Table of densities for crystals of space group Fm-3m that contain bromine

This table collects calculated densities for 6 crystals of space group Fm-3m that contain bromine. The method throughout is PBEsol, and the program is the unnamed code. Unlike the other columns, the mean atomic mass was not calculated but simply taken from the formula.

| crystal | density (g/cm³) | mean atomic mass (u) |
|---|---|---|
| Cs2BrCl6F | 3.7 | 58 |
| K2SnBr6 | 3.9 | 75 |
| Rb2SnBr6 | 4.2 | 85 |
| BeBr2 | 4.3 | 56 |
| Rb2LiTlBr6 | 4.5 | 86 |
| Cs2AgBiBr6 | 5.0 | 106 |

The highest density in the table belongs to Cs2AgBiBr6 (5.0 g/cm³). The lowest density belongs to Cs2BrCl6F (3.7 g/cm³). As a rule, crystals with a higher mean atomic mass also have a higher density, though the tendency is not strict.

Compare K2SnBr6 with BeBr2: the mean atomic mass of K2SnBr6 is higher (75 u against 56 u), while its density is lower (3.9 g/cm³ against 4.3 g/cm³). This runs against the tendency. Although the atoms of K2SnBr6 are heavier than those of BeBr2, K2SnBr6 has the lower density. This is because its volume per atom is larger, 32.4 Å³ compared with 21.8 Å³, which more than makes up for the heavier atoms.